The table lists the mean nearest-neighbour distance and maximum zone-centre phonon frequency without LO shift of 15 crystals of four elements, calculated with SevenNet-0+D3(BJ) in SevenNet.

```
crystal,structure,mean nearest-neighbour distance (Å),"max. phonon at Γ, no LO shift (cm⁻¹)"
LaLuAl2O6,Pm,1.95,860.3
CaSc2ZrO6,P4/mmm,2.13,810.2
Ti2SiGeO8,Imm2,1.84,836.3
ZrHfTi2S8,Cmm2,2.41,415.6
La2TaAlO7,Cmmm,2.12,750.9
LiLa4AgO8,Cmmm,2.10,662.7
Zr2Cd2P3Cl3,C2/m,2.57,341.4
La2ScTaO7,Cmmm,2.14,735.3
Hg3PBrO4,P2_13,1.95,919.3
Sb3AsTe3Se3,R3m,2.88,192.7
YScGaN3,P3m1,2.24,612.9
Ru2SnSeS2,Pc,2.36,373.6
W2Te2SeS,P3m1,2.57,325.2
HfWSi2O8,Imm2,1.81,863.3
CdCu2SiTe4,I-42m,2.57,321.8
```

The calculations placed Hg3PBrO4 at the top of the range in maximum zone-centre phonon frequency without LO shift, with 919.3 cm⁻¹, and Sb3AsTe3Se3 at the bottom, with 192.7 cm⁻¹. In general, a higher maximum zone-centre phonon frequency without LO shift went together with a smaller mean nearest-neighbour distance, although not in every case. The tendency did not hold for CaSc2ZrO6 compared with LiLa4AgO8: with a higher maximum zone-centre phonon frequency without LO shift (810.2 cm⁻¹ against 662.7 cm⁻¹), CaSc2ZrO6 had a larger mean nearest-neighbour distance, 2.13 Å against 2.10 Å. A mean maximum zone-centre phonon frequency without LO shift of 804.8 cm⁻¹ was found for the 8 crystals that contain oxygen, and one of 369.0 cm⁻¹ for the rest.